This table contains calculated density, formation energy and mean nearest-neighbour distance for 17 crystals of four elements. Method: r2SCAN. Code: the unnamed code. Mean atomic masses are derived from the formulas, not from the calculations.

```
crystal	structure	density (g/cm³)	mean atomic mass (u)	formation energy (eV/atom)	mean nearest-neighbour distance (Å)
ZrHfSi2O8	C222	5.6	37.82	-3.10	1.8260
Mg4HfTiO8	C2/m	4.8	32.25	-3.20	1.9873
In4CdAs4Te	R3m	5.6	99.90	-0.40	2.6590
Zr3TiSi4Ge4	C222	6.0	60.37	-0.49	2.6527
LiHf2BiO6	P4/mmm	8.2	66.89	-2.69	2.1948
ZrHfSiC	Pmc2_1	8.9	77.45	-0.47	2.3549
Si3Ge6SnPb2	P31m	5.7	87.76	0.21	2.5162
In2SiGeO7	Imma	6.7	40.21	-2.12	1.8882
SiGe2SnO8	Cmm2	6.1	35.00	-2.02	1.8456
Ti4Pt3RuSi8	Pm	7.4	68.90	-0.50	2.4552
AlAgHg2Se4	I-42m	6.5	106.49	-0.49	2.5041
YSc2AlO6	P-6m2	4.1	30.18	-3.49	2.0166
SrIr2PbO6	Pmn2_1	10.4	77.53	-1.35	2.1036
Cs3KI2Cl2	I4/mmm	3.2	95.32	-1.99	3.5336
BaTi2SnO7	Imma	5.6	42.16	-2.76	2.0205
Ag2SnTe2Se	Cmc2_1	5.9	111.44	-0.19	2.6864
Sr3ZrNb2O9	P-3m1	5.6	45.59	-3.23	2.1920
```

Extremes of mean nearest-neighbour distance: maximum 3.5336 Å (Cs3KI2Cl2), minimum 1.8260 Å (ZrHfSi2O8). The table shows a broad positive relation between mean nearest-neighbour distance and mean atomic mass: a larger mean nearest-neighbour distance usually accompanies a higher mean atomic mass. An exception is Zr3TiSi4Ge4: its mean nearest-neighbour distance is larger than that of SrIr2PbO6 (2.6527 Å against 2.1036 Å), yet its mean atomic mass is lower (60.37 u against 77.53 u). The mean nearest-neighbour distance of Ti4Pt3RuSi8, 2.4552 Å, is close to that of AlAgHg2Se4, 2.5041 Å. Their mean atomic mass differs markedly, 68.90 u against 106.49 u.